Crystals that contain zinc: elastic constant C33, c-axis Drude plasma energy and maximum zone-centre phonon frequency without LO shift

Below are elastic constant C33, c-axis Drude plasma energy and maximum zone-centre phonon frequency without LO shift for 7 crystals that contain zinc. They come from calculations with PBEsol, carried out in the unnamed code.

| crystal | structure | C33 (GPa) | c-axis Drude plasma energy (eV) | max. phonon at Γ, no LO shift (cm⁻¹) |
|---|---|---|---|---|
| Y3Zn2Ag | P4/mmm | 101 | 2.767 | 150.9 |
| Y3Zn2Cu | P4/mmm | 102 | 3.129 | 156.4 |
| Y3Zn2Au | P4/mmm | 107 | 2.934 | 163.2 |
| Zn2CdCu | P4/mmm | 97 | 7.849 | 187.2 |
| Zn3Ga2 | R-3m | 70 | 11.003 | 188.5 |
| Zn2CuPd | P4/mmm | 164 | 8.166 | 204.3 |
| Ti2Zn | P6_3/mmc | 221 | 4.496 | 260.5 |

Zn3Ga2 has the highest c-axis Drude plasma energy here, at 11.003 eV, and Y3Zn2Ag the lowest, at 2.767 eV. There is a tendency for maximum zone-centre phonon frequency without LO shift and c-axis Drude plasma energy to go up together, with some exceptions.

Compare Ti2Zn and Zn3Ga2: maximum zone-centre phonon frequency without LO shift 260.5 cm⁻¹ and 188.5 cm⁻¹, c-axis Drude plasma energy 4.496 eV and 11.003 eV. Here the crystal with the higher maximum zone-centre phonon frequency without LO shift has the lower c-axis Drude plasma energy, against the trend. The 3 crystals that contain yttrium have a mean c-axis Drude plasma energy of 2.943 eV, the others one of 7.879 eV.